# Lattice parameter a, maximum zone-centre phonon frequency without LO shift, minimum optical phonon frequency and elastic constant C11 of crystals of space group P4_2/mnm

For 8 crystals of space group P4_2/mnm, we calculated the lattice parameter a, maximum zone-centre phonon frequency without LO shift, minimum optical phonon frequency and elastic constant C11. The calculations used CHGNet 0.3.0 and were carried out in the chgnet package.

```
crystal	a (Å)	max. phonon at Γ, no LO shift (cm⁻¹)	min. optical phonon at Γ (cm⁻¹)	C11 (GPa)
In2MoO6	4.8767	757.2	43	149.88
HfO2	4.8677	758.7	81	267.69
SnO2	4.8349	661.5	96	171.17
TiO2	4.6502	797.4	-111	246.39
Ga2MoO6	4.6369	737.4	69	184.22
Al2MoO6	4.5319	742.9	94	231.58
GeO2	4.4847	766.6	148	228.42
SiO2	4.2281	855.9	203	301.64
```

The elastic constant C11 is highest for SiO2 (301.64 GPa) and lowest for In2MoO6 (149.88 GPa). There is a clear tendency here. The elastic constant C11 is usually higher when the maximum zone-centre phonon frequency without LO shift is higher. Compare In2MoO6 with Ga2MoO6. The maximum zone-centre phonon frequency without LO shift is 757.2 cm⁻¹ for In2MoO6 and 737.4 cm⁻¹ for Ga2MoO6. The elastic constant C11 is 149.88 GPa for In2MoO6 and 184.22 GPa for Ga2MoO6. So In2MoO6 has the higher maximum zone-centre phonon frequency without LO shift but the lower elastic constant C11. The 3 crystals that contain molybdenum have a mean elastic constant C11 of 188.56 GPa. The others average 243.06 GPa.

In the table, a negative frequency stands for an imaginary one. An imaginary frequency means the structure is not stable in this form.